# Crystals that contain magnesium: density and Fermi velocity

The table below lists the density and Fermi velocity of 8 crystals that contain magnesium, calculated with PBEsol in VASP 6.6.1.

| crystal | structure | density (g/cm³) | mean Fermi velocity (×10⁵ m/s) |
|---|---|---|---|
| MgB2 | P6/mmm | 2.7 | 8.50 |
| Mg3In | Cu3Au type | 3.5 | 10.41 |
| Mg2Cd | antifluorite | 3.6 | 9.44 |
| MgZr | R-3m | 4.4 | 4.31 |
| Mg2Ag | I4/mmm | 4.5 | 11.77 |
| MgPbAsP | R3m | 5.1 | 3.16 |
| MgGaCu2 | I-4m2 | 6.6 | 8.66 |
| MgAu | NiAs type | 9.0 | 10.24 |

The highest density in the table belongs to MgAu, at 9.0 g/cm³. The lowest belongs to MgB2, at 2.7 g/cm³. Within this set, the density shows no evident dependence on the Fermi velocity. A similar Fermi velocity does not imply a similar density: MgB2 (8.50 ×10⁵ m/s) and MgGaCu2 (8.66 ×10⁵ m/s) have values of the density of 2.7 g/cm³ and 6.6 g/cm³.